# A comparison of band gaps for crystals that contain phosphorus

In the following table I have gathered the band gaps of 11 crystals that contain phosphorus, which were obtained from PW91 calculations carried out in Quantum ESPRESSO. The crystal structures used here had already been relaxed with PBEsol before these calculations were carried out. While the other values come from the calculations, the mean atomic mass is fixed by the formula of each crystal.

```json
[
  {"crystal": "AlInP2", "structure": "Pmc2_1", "band gap (eV)": 1.506, "mean atomic mass (u)": 50.9},
  {"crystal": "Al4Sb3P", "structure": "P-43m", "band gap (eV)": 0.840, "mean atomic mass (u)": 63.0},
  {"crystal": "AlIn2AsP2", "structure": "P3m1", "band gap (eV)": 0.658, "mean atomic mass (u)": 65.6},
  {"crystal": "Al4SbAsP2", "structure": "Pmm2", "band gap (eV)": 0.532, "mean atomic mass (u)": 45.8},
  {"crystal": "GaInAsP", "structure": "I2_12_12_1", "band gap (eV)": 0.394, "mean atomic mass (u)": 72.6},
  {"crystal": "TiCdP2", "structure": "R3m", "band gap (eV)": 0.310, "mean atomic mass (u)": 55.6},
  {"crystal": "Al4BiSbP2", "structure": "Pmm2", "band gap (eV)": 0.220, "mean atomic mass (u)": 62.6},
  {"crystal": "MgCuP", "structure": "P6_3/mmc", "band gap (eV)": 0.000, "mean atomic mass (u)": 39.6},
  {"crystal": "Cu3AsP", "structure": "P-6m2", "band gap (eV)": 0.000, "mean atomic mass (u)": 59.3},
  {"crystal": "In7Sb4P3", "structure": "R3m", "band gap (eV)": 0.000, "mean atomic mass (u)": 98.8},
  {"crystal": "In4SbAs2P", "structure": "Pmm2", "band gap (eV)": 0.000, "mean atomic mass (u)": 95.2}
]
```

There is no clear link between the mean atomic mass and the band gap in the data collected here. Taking only the 5 crystals that contain aluminium, the mean band gap is 0.751 eV, while for the remaining crystals it is 0.117 eV. Whether all of these crystals can be made is not something these calculations can show, and some of them are purely hypothetical.